**Films with (11-20) faces: electron affinity and minimum direct gap**

This table holds calculated electron affinity and minimum direct gap for 7 films with (11-20) faces. The method is AM05, and the program is SIESTA 5.4.2. The structures used here were relaxed with r2SCAN in advance.

```
crystal             crystal structure    film  electron affinity (eV)  minimum direct gap (eV)
Al4GaAsP4(11-20)                  R3m   5.8 Å                     4.9                     0.39
Al2InPN2(11-20)                  P3m1   6.9 Å                     4.2                     0.60
WO3(11-20)                     P6/mmm  12.4 Å                     6.3                     1.02
Cd4TeS3(11-20)                   R-3m   3.9 Å                     3.9                     1.27
Ca2PI(11-20)                     R-3m   4.3 Å                     1.4                     2.18
CdPbTeS(11-20)                    R3m   4.2 Å                     3.3                     2.18
Zn2Cd3Se2S3(11-20)                R3m   4.0 Å                     3.4                     2.58
```

By and large, the crystals with the larger minimum direct gap are those with the smaller electron affinity. Against this tendency, the minimum direct gap of Zn2Cd3Se2S3(11-20) exceeds that of Ca2PI(11-20) (2.58 eV against 2.18 eV), while its electron affinity is larger: 3.4 eV against 1.4 eV. Of all entries, Zn2Cd3Se2S3(11-20) has the largest minimum direct gap (2.58 eV) and Al4GaAsP4(11-20) the smallest (0.39 eV).